**Crystals of space group P4/mmm: minimum direct gap and mean nearest-neighbour distance**

We calculated the minimum direct gap and mean nearest-neighbour distance of 12 crystals of space group P4/mmm. The method was PBEsol, and the program was Quantum ESPRESSO 7.5. The mean atomic mass is not a calculated result. It follows directly from the chemical formula.

```
crystal      mean atomic mass (u)  minimum direct gap (eV)  mean nearest-neighbour distance (Å)
Na2ClF                      25.11                     5.20                                2.605
SrLi4Se2Br2                 48.13                     2.57                                2.609
CsRbBa2Cl6                  70.57                     4.56                                3.206
Cs3LiIBrCl2                 85.42                     3.44                                3.354
SrSc2TiO6                   32.14                     0.25                                2.117
RbLaSi2O6                   37.65                     2.84                                1.980
Ba2SrHf3O9                  69.45                     3.91                                2.235
Sr2SO                       55.82                     2.10                                2.813
Ca2ZrPbO6                   47.46                     1.60                                2.225
La2ScGaO6                   48.85                     2.84                                2.107
Mg3BN3                      17.96                     0.41                                1.756
ZrGe2SnO6                   45.12                     1.63                                2.178
```

The mean nearest-neighbour distance of Cs3LiIBrCl2 is the largest in this set, at 3.354 Å. At the other end, Mg3BN3 has a mean nearest-neighbour distance of 1.756 Å. The mean nearest-neighbour distance generally increases with the mean atomic mass. This holds for most, though not necessarily all, of the crystals. Compare La2ScGaO6 with Na2ClF. The mean atomic mass is 48.85 u for La2ScGaO6 and 25.11 u for Na2ClF. The mean nearest-neighbour distance, however, is 2.107 Å for La2ScGaO6 and 2.605 Å for Na2ClF, so that of La2ScGaO6 is smaller. Compare CsRbBa2Cl6 and Ba2SrHf3O9. Their mean atomic masses are 70.57 u and 69.45 u, nearly equal. Their mean nearest-neighbour distances are 3.206 Å and 2.235 Å, clearly different.